### Calculated formation energy and mean nearest-neighbour distance for crystals of space group Cmme

The table below lists the formation energy and mean nearest-neighbour distance of 8 crystals of space group Cmme, calculated with PET-OMat-S in UPET 0.3.1.

```
crystal    formation energy (eV/atom)  mean nearest-neighbour distance (Å)
CoCu                             0.12                               2.4139
CoCu3                            0.08                               2.4460
AlMo                            -0.01                               2.6815
TiMo                            -0.02                               2.6835
ScGeSbTe4                       -0.38                               2.9670
ScGeSbSe4                       -0.64                               2.7678
ScGeSbS4                        -0.71                               2.6458
Sc2GeTe4                        -0.81                               2.9290
```

ScGeSbTe4 has the largest mean nearest-neighbour distance in the table, at 2.9670 Å, whereas the smallest mean nearest-neighbour distance belongs to CoCu, at 2.4139 Å. If the crystals are compared in pairs, the one with the higher formation energy usually has the smaller mean nearest-neighbour distance. The trend does not hold everywhere. Compare TiMo and ScGeSbS4, with a formation energy of -0.02 eV/atom and -0.71 eV/atom respectively. Although TiMo has the higher formation energy, its mean nearest-neighbour distance of 2.6835 Å is larger than the 2.6458 Å found for ScGeSbS4. The series ScGeSbS4 2.6458 Å, ScGeSbSe4 2.7678 Å, ScGeSbTe4 2.9670 Å differs in one element only, taken successively down its group. Along it, the mean nearest-neighbour distance rises each time.